Table contents: maximum atomic spin moment and lattice parameter b of 8 crystals of space group P2_12_12_1 that contain oxygen, from PBE+U calculations performed with VASP. It is not established by these calculations that all listed crystals can be synthesised, and some of them exist only as models.

```
crystal    max. spin moment of an atom (μB)  b (Å)
MnCrSnO4                               4.61  6.266
Na2MnNiO3                              4.50  6.324
Li2MnCoO3                              4.49  6.022
Na2MnCoO3                              4.49  6.357
RbFeBO3                                3.74  7.150
CsFeBO3                                3.74  7.294
KFeBO3                                 3.73  7.028
CaLaCoO4                               1.85  6.902
```

A larger maximum atomic spin moment is mostly accompanied by a smaller lattice parameter b. CsFeBO3 deviates from this trend: its maximum atomic spin moment (3.74 μB) exceeds that of CaLaCoO4 (1.85 μB), yet its lattice parameter b (7.294 Å) is larger than that of CaLaCoO4 (6.902 Å).